### Density of states near the Fermi level and change in volume per atom across point defects in crystals that contain molybdenum

The table below has 14 point defects in crystals that contain molybdenum in it. The columns are density of states near the Fermi level and change in volume per atom. None of it is measured. It all comes from r2SCAN+SOC runs in the unnamed code.

| crystal | crystal structure | defect | DOS within 0.4 eV of the Fermi level (states/eV per atom) | change in volume (%) |
|---|---|---|---|---|
| Mo5B6 | Cmmm | 10% V | 0.375 | -1.14 |
| TaMoN | P4/nmm | 6.25% As | 0.278 | 2.66 |
| PtMo3 | Pm-3n | Cu-doped, cell of 32 atoms | 0.915 | -0.68 |
| BaMoO3 | cubic perovskite | 25% K | 0.367 | -2.05 |
| Zr3WMo2N6 | R3 | 16.7% Hf | 0.248 | -0.31 |
| TaW2Mo2C5 | P3m1 | 16.7% Mn | 0.259 | -1.39 |
| Ru3Mo | P6_3/mmc | 16.7% V | 1.005 | -0.59 |
| MoN | P6_3/mmc | Hf-doped, cell of 72 atoms | 0.383 | 0.46 |
| MoSi2 | I4/mmm | Ge-doped, cell of 27 atoms | 0.096 | 0.69 |
| Al5Mo | R-3c | Ta-doped, cell of 48 atoms | 0.226 | 0.55 |
| InMo6As | Pm-3 | Si-doped, cell of 32 atoms | 0.508 | -1.54 |
| GaMo2C | P6_3/mmc | Zn-doped, cell of 32 atoms | 0.542 | -0.27 |
| Mo3Sn | Pm-3n | Bi-doped, cell of 32 atoms | 0.564 | 0.57 |
| VMoB4 | Pmmm | Nb-doped, cell of 24 atoms | 0.429 | 2.24 |

For the change in volume per atom, the two ends are TaMoN with 6.25% As at 2.66 % and BaMoO3 with 25% K at -2.05 %. Sort by the change in volume per atom and look at the density of states near the Fermi level. It jumps around. No clear relation. Now group them. Crystals that contain nitrogen: 3 of them, mean change in volume per atom 0.94 %. All the others: mean change in volume per atom -0.33 %.